Calculated lattice parameter c, band gap and mean nearest-neighbour distance of crystals of space group I4/mcm that contain oxygen

We calculated the lattice parameter c, band gap and mean nearest-neighbour distance of 11 crystals of space group I4/mcm that contain oxygen with PBE, using GPAW, and collected the results in this table. No calculation is needed for the mean atomic mass, since the formula fixes it.

```
crystal,mean atomic mass (u),c (Å),band gap (eV),mean nearest-neighbour distance (Å)
SrCu2B2O6,30,6.87,0.00,1.602
SrCu2P2O6,34,6.76,0.00,1.753
MgGeO3,29,7.42,2.14,1.958
CaMnO3,29,7.65,0.61,2.006
CaTiO3,27,7.84,2.32,2.060
SrTiO3,37,7.90,1.92,2.114
MgZrO3,33,8.00,2.04,2.118
PbTiO3,61,7.96,1.57,2.130
LuYO3,62,8.27,2.07,2.198
SrZrO3,45,8.38,3.64,2.206
BaZrO3,55,8.45,3.13,2.284
```

On the whole, a larger mean nearest-neighbour distance goes along with a larger lattice parameter c in this table. Compare SrCu2P2O6 with SrCu2B2O6. Although the mean nearest-neighbour distance of SrCu2P2O6 is larger (1.753 Å against 1.602 Å), its lattice parameter c is smaller, at 6.76 Å against 6.87 Å. BaZrO3 comes out on top for mean nearest-neighbour distance with 2.284 Å, while SrCu2B2O6 sits at the bottom with 1.602 Å. Keep in mind that PBE usually gives band gaps below the measured ones.